This table holds calculated minimum direct gap and effective electron mass for 8 crystals of three elements. The method is TPSS, and the program is Quantum ESPRESSO. Structure relaxation was done separately, with PBE. The mean atomic mass is not a calculated result. It follows from the formula.

```
crystal         structure  minimum direct gap (eV)  mean atomic mass (u)  electron mass (mₑ)
CsNbO3               Amm2                      4.4                 54.76               1.055
LaScO3               P3m1                      3.9                 46.37               1.020
LaYO3                P3m1                      4.6                 55.16               1.012
Zr2HfO6                C2                      5.1                 50.77               0.645
Ba2SrO3             P-3m1                      2.6                 68.38               0.528
YAlO3    cubic perovskite                      3.6                 32.78               0.456
YAl5N6               C2/m                      1.9                 25.65               0.379
ZnSiN2               P3m1                      0.8                 30.37               0.221
```

- Crystals with a larger effective electron mass mostly have a larger minimum direct gap too.
- Compare CsNbO3 and Zr2HfO6. The effective electron mass of CsNbO3 is larger, 1.055 mₑ against 0.645 mₑ, but its minimum direct gap is smaller: 4.4 eV against 5.1 eV.
- The minimum direct gap ranges from 0.8 eV for ZnSiN2 up to 5.1 eV for Zr2HfO6.